The values in the following table, the electron affinity, ionisation energy and minimum direct gap of 16 films that contain aluminium, were obtained from PBE calculations in CP2K. The crystal structures had been relaxed beforehand with a different method, r2SCAN.

\begin{tabular}{lrrrrr}
\hline
crystal & crystal structure & film & electron affinity (eV) & ionisation energy (eV) & minimum direct gap (eV) \\
\hline
NbAlO4(010) & Pbcn & 5.6 Å & 3.561 & 7.445 & 3.978 \\
Al2Si2O7(001) & C2/c & 8.8 Å & 1.930 & 6.611 & 4.743 \\
AlP(10-10) & wurtzite & 10.0 Å & 3.977 & 5.928 & 2.116 \\
Al4GaAs5(010) & Cm & 4.0 Å & 3.735 & 5.675 & 2.114 \\
Al3SbAs2(11-20) & P3m1 & 4.1 Å & 3.570 & 5.427 & 1.991 \\
AlGa2As3(100) & Imm2 & 4.0 Å & 3.652 & 5.407 & 1.885 \\
AlAs(110) & – & 14 Å, As at the surface & 4.423 & 5.319 & 1.417 \\
Al3AsPN(11-20) & P3m1 & 5.5 Å & 4.640 & 5.306 & 0.723 \\
AlIn2As3(100) & I-4m2 & 4.2 Å & 3.608 & 5.225 & 1.616 \\
Y2ScAlO6(11-20) & P-6m2 & 7.1 Å & 1.835 & 5.056 & 3.224 \\
AlGa2Sb3(11-20) & P3m1 & 4.4 Å & 3.829 & 4.981 & 1.363 \\
AlGa2InSb4(11-20) & R3m & 4.4 Å & 3.700 & 4.861 & 1.373 \\
AlGaIn3Sb5(11-20) & R3m & 4.5 Å & 3.676 & 4.846 & 1.382 \\
ScAlIn2N4(010) & Cm & 5.1 Å & 3.860 & 4.800 & 0.954 \\
Sc2AlN3(001) & C2/m & 11.8 Å & 2.738 & 3.553 & 1.124 \\
LuScAlN3(010) & Imm2 & 4.5 Å & 2.284 & 3.326 & 1.042 \\
\hline
\end{tabular}

On the whole, the minimum direct gap is larger where the ionisation energy is higher, although the rule is not strict. Al3AsPN(11-20) and AlGaIn3Sb5(11-20) provide a counterexample. The ionisation energy of Al3AsPN(11-20) is higher (5.306 eV against 4.846 eV), but the minimum direct gap of Al3AsPN(11-20) is smaller (0.723 eV against 1.382 eV). Although the ionisation energy of Y2ScAlO6(11-20) (5.056 eV) is close to that of AlGa2Sb3(11-20) (4.981 eV), their minimum direct gaps differ clearly: 3.224 eV against 1.363 eV. Of the crystals in the table, Al2Si2O7(001) has the largest minimum direct gap, at 4.743 eV, while Al3AsPN(11-20) has the smallest, at 0.723 eV.